The values in the table are not measured but calculated: defect formation energy, maximum shift of a host atom and outward shift of the neighbours for 20 point defects in crystals that contain potassium, obtained with PET-OMat-S in UPET.

```
crystal,crystal structure,defect,defect formation energy (eV),max. shift of a host atom (Å),mean outward shift of neighbours (Å)
KLiBi2O6,R3,"Li-on-Bi antisite (site 2 of 2), cell of 30 atoms",-0.049,1.606,-0.410
K2NbSbO6,Pmm2,"K-on-Sb antisite, cell of 40 atoms",6.789,1.475,0.291
KCuH3,I4/mcm,"Cu vacancy, cell of 29 atoms",0.556,1.049,0.627
KS,P-62m,"S vacancy (site 1 of 2), cell of 35 atoms",0.949,0.883,-0.883
K2BaSi4,Ima2,"Ba vacancy (16-fold site), cell of 27 atoms",2.096,0.734,-0.022
KInSn,half-Heusler,"Sn vacancy, cell of 23 atoms",-0.534,0.731,0.074
KSn2Cl5,I4/mcm,"Cl vacancy (1-fold site), cell of 31 atoms",2.850,0.695,-0.475
K3AuGe4,Pmmn,"Ge vacancy (site 2 of 2), cell of 31 atoms",1.344,0.420,-0.076
CsKHCl,P4mm,"Cs vacancy, cell of 31 atoms",2.110,0.292,0.239
KAuCl4,P2_1/c,"Cl vacancy (site 2 of 4), cell of 23 atoms",1.694,0.250,0.075
KNaMg2As2,P4mm,"Mg vacancy, cell of 23 atoms",2.789,0.236,0.063
RbKH2,R-3m,"Rb vacancy, cell of 27 atoms",1.767,0.210,0.200
K2Te,antifluorite,"K vacancy, cell of 23 atoms",1.999,0.205,0.085
KLiTe,P4/nmm,"Li-on-Te antisite, +1.5% biaxial strain in the (001) plane, cell of 24 atoms",4.480,0.164,0.163
KSnP,P6_3mc,"Sn vacancy, cell of 23 atoms",2.489,0.152,-0.096
KMgAs,P4/nmm,"K vacancy, cell of 23 atoms",1.318,0.133,-0.006
KLiHfN2,P-4m2,"Li vacancy, cell of 29 atoms",2.391,0.122,0.113
KNaLi2Se2,P4mm,"Na-on-K antisite, cell of 24 atoms",0.131,0.079,-0.044
KBiF6,Ia-3,"K vacancy, cell of 31 atoms",7.177,0.074,0.052
KCl,rock salt,"Cl vacancy, cell of 31 atoms",0.336,0.059,0.059
```

The largest outward shift of the neighbours in the table is that of the Cu vacancy in KCuH3, at 0.627 Å. At the other end stands the S vacancy in KS, with −0.883 Å. Comparing the outward shift of the neighbours and the defect formation energy column, we find no clear trend between them. Splitting the table helps: the 3 crystals that contain hydrogen average 0.355 Å in outward shift of the neighbours, while the others average −0.061 Å.